## Calculated electron affinity and band gap of films with (001) faces

The electron affinity and band gap of 9 films with (001) faces were calculated with WC, using SIESTA, and are collected in the table.

```
crystal        crystal structure                    film  electron affinity (eV)  band gap (eV)
LiAlO2(001)             P4_12_12                   7.8 Å                     2.6           3.70
HfTiO4(001)                    –   7 Å, O at the surface                     4.1           3.01
Si(001)                  diamond         5.4 Å, H-capped                     3.4           1.95
PbS(001)               rock salt                  12.0 Å                     3.3           1.17
CdSb(001)                   Pbca                   4.3 Å                     3.3           1.14
Ta3N5(001)                  Cmcm                  10.2 Å                     3.5           1.12
PbTe(001)              rock salt                   9.7 Å                     3.8           0.86
GeSnO4(001)                    –   8 Å, O at the surface                     6.4           0.84
Mg2PbSe3(001)                  –  9 Å, Mg at the surface                     4.7           0.31
```

- The largest electron affinity belongs to GeSnO4(001) (6.4 eV) and the smallest to LiAlO2(001) (2.6 eV).
- On the whole, the band gap is smaller where the electron affinity is larger.
- Compare HfTiO4(001) with CdSb(001): the electron affinity is 4.1 eV and 3.3 eV respectively, so HfTiO4(001) has the larger electron affinity, yet its band gap is larger (3.01 eV against 1.14 eV).